Point defects in crystals that contain germanium: maximum gap near the Fermi level, distance to the site's neighbours and change in volume per atom

The table lists maximum gap near the Fermi level, distance to the site's neighbours and change in volume per atom for 10 point defects in crystals that contain germanium. All values were calculated with r2SCAN in the unnamed code.

```
crystal     crystal structure                                                             defect  max. gap near the Fermi level (eV)  mean distance to neighbours (Å)  change in volume (%)
MgCu2GeTe4              I-42m                                                             25% As                                 0.3                           2.4296                −6.192
Si2Ge3Sn                I-4m2  As-doped, +1% biaxial strain in the (001) plane, cell of 30 atoms                                 0.4                           2.5664                 0.004
Ge                   P4_32_12                                         Se-doped, cell of 48 atoms                                 0.5                           2.6305                 0.899
GeTe                      R3m                                         Zn-doped, cell of 32 atoms                                 0.7                           3.2218                 0.808
ZnGeO3                   Pnma                                          P-doped, cell of 40 atoms                                 0.9                           2.2700                 4.501
MgGeP2                  I-42d                                                             25% Pb                                 1.3                           2.5838                 4.790
Ge3N4                  P6_3/m                                         Te-doped, cell of 28 atoms                                 1.3                           2.0942                 1.478
Sr3GeO5                 P-43m                                         Bi-doped, cell of 36 atoms                                 1.5                           2.0844                 3.888
GeSnO4                   P2/c                                         Cl-doped, cell of 24 atoms                                 1.5                           2.3640                 7.671
GeO2                   rutile                                                           12.5% Se                                 2.1                           1.9966                 3.307
```

Sort the rows by maximum gap near the Fermi level, and the change in volume per atom mostly rises along with it. GeO2 with 12.5% Se breaks the tendency. With 2.1 eV, its maximum gap near the Fermi level is larger than the 1.3 eV of MgGeP2 with 25% Pb. Its change in volume per atom of 3.307 % is smaller than the 4.790 % of MgGeP2 with 25% Pb. The mean maximum gap near the Fermi level is 1.5 eV for the 4 crystals that contain oxygen, and 0.8 eV for the rest.